Films that contain sulfur: calculated ionisation energy and band gap

For 10 films that contain sulfur we collect here the ionisation energy and band gap, obtained from calculations with PW91 in SIESTA. The crystal structures had been relaxed beforehand with PBEsol.

| crystal | crystal structure | film | ionisation energy (eV) | band gap (eV) |
|---|---|---|---|---|
| MgZnCd2S4(11-20) | P3m1 | 4.0 Å | 6.40 | 3.1 |
| Mg4CdS5(100) | I-4m2 | 4.0 Å | 6.17 | 3.2 |
| Cd5SeS4(11-20) | R3m | 4.2 Å | 5.83 | 2.3 |
| K3SbS4(001) | I-43m | 15.3 Å | 5.53 | 2.2 |
| Sn2SeS3(110) | Imm2 | 5.2 Å | 5.50 | 1.1 |
| Li3PS4(100) | I-42m | 11.1 Å | 5.48 | 2.3 |
| Cu2GeS3(010) | Cc | 11.1 Å | 5.13 | 0.6 |
| HfSO(001) | P2_13 | 11.3 Å | 5.07 | 2.1 |
| Pb5Te2Se2S(11-20) | R3m | 6.6 Å | 4.46 | 0.6 |
| Pb5Se4S(110) | I4/mmm | 6.1 Å | 4.40 | 1.3 |

In this set, no crystal exceeds MgZnCd2S4(11-20) in ionisation energy (6.40 eV), and none falls below Pb5Se4S(110) (4.40 eV). On the whole, the band gap is larger in crystals whose ionisation energy is higher, although not in every case. A counterexample is provided by Cu2GeS3(010) and Pb5Se4S(110). With an ionisation energy of 5.13 eV, Cu2GeS3(010) lies above Pb5Se4S(110) at 4.40 eV, but its band gap, at 0.6 eV, is smaller than the 1.3 eV found for Pb5Se4S(110). The same kind of deviation appears for Sn2SeS3(110) relative to HfSO(001). Here Sn2SeS3(110) has the higher ionisation energy, 5.50 eV against 5.07 eV, and yet a band gap of 1.1 eV, which is smaller than the value of 2.1 eV for HfSO(001). For the 3 crystals that contain cadmium, the ionisation energy averages 6.13 eV. The other crystals in the table average 5.08 eV. It is instructive to look at Cu2GeS3(010) and HfSO(001). Their ionisation energy hardly differs (5.13 eV, 5.07 eV), but the band gap of Cu2GeS3(010) is 0.6 eV and that of HfSO(001) is 2.1 eV.